Here we have 11 films that contain arsenic, and for each one the table lists the ionisation energy, surface energy and minimum direct gap, all calculated with PBE in ABINIT.

\begin{tabular}{lrrrrr}
\hline
crystal & crystal structure & film & ionisation energy (eV) & surface energy (J/m²) & minimum direct gap (eV) \\
\hline
Al5As2P3(11-20) & R3m & 4.0 Å & 5.87 & 0.64 & 2.22 \\
Al2Ga2AsP3(010) & Cm & 5.9 Å & 5.62 & 0.73 & 1.10 \\
Ga3AlAs4(11-20) & P3m1 & 10.1 Å & 5.17 & 0.52 & 1.23 \\
Al5AsP4(11-20) & R3m & 3.9 Å & 5.96 & 0.67 & 2.27 \\
Al2Ga3As3P2(11-20) & R3m & 8.0 Å & 5.24 & 0.66 & 1.55 \\
Mg2AsI(11-20) & R3m & 4.5 Å & 5.25 & 0.26 & 2.15 \\
AlGa3As2P2(010) & Cm & 9.9 Å & 5.20 & 0.68 & 1.20 \\
In2AsP(11-20) & P3m1 & 8.6 Å & 5.24 & 0.43 & 1.20 \\
AlAs(110) & zinc blende & 12.2 Å & 5.33 & 0.71 & 1.62 \\
B4AsPN2(11-20) & R3m & 5.9 Å & 5.02 & -0.71 & 0.86 \\
AlGa3AsP3(010) & Cm & 3.9 Å & 5.61 & 0.56 & 2.04 \\
\hline
\end{tabular}

Of all the crystals here, Al5AsP4(11-20) gives the highest ionisation energy, 5.96 eV, and B4AsPN2(11-20) the lowest ionisation energy, 5.02 eV. As a rough rule in this table, a larger minimum direct gap goes along with a higher ionisation energy, with some exceptions. Take Al2Ga3As3P2(11-20) and Al2Ga2AsP3(010), though. The minimum direct gap of Al2Ga3As3P2(11-20) is larger, 1.55 eV to 1.10 eV, but its ionisation energy, at 5.24 eV, is lower than the 5.62 eV of Al2Ga2AsP3(010). Split the table into the 8 crystals that contain aluminium and the others, and the mean ionisation energy is 5.50 eV for the first group and 5.17 eV for the second.